# Computed bulk modulus and density across crystals of space group Pmn2_1

The table lists bulk modulus and density for 15 crystals of space group Pmn2_1, all calculated with MACE-MPA-0 in MACE 0.3.16.

```
crystal,bulk modulus (GPa),density (g/cm³)
MnGaFeBi,58.5,9.31
Li3SbO4,60.5,3.55
GaNiPdAs,102.8,8.41
PdPtGe2,128.8,11.15
Fe2SiGe,137.2,7.00
HfNb2MnP2,156.8,8.80
Pt2SiGe,170.6,12.77
ZrVN,181.3,6.54
ZrVCo2Si2,184.3,6.46
Ni3RuSiGe,193.6,8.69
Ru2SiGe,195.9,8.73
CoPtB2,196.6,11.68
MnFeB2,208.4,7.04
NbCo2MoSi2,244.8,7.78
NbIr2MoSi2,264.3,12.02
```

Range of density: from 3.55 g/cm³ for Li3SbO4 up to 12.77 g/cm³ for Pt2SiGe. Between the bulk modulus and the density there is no clear connection in this set.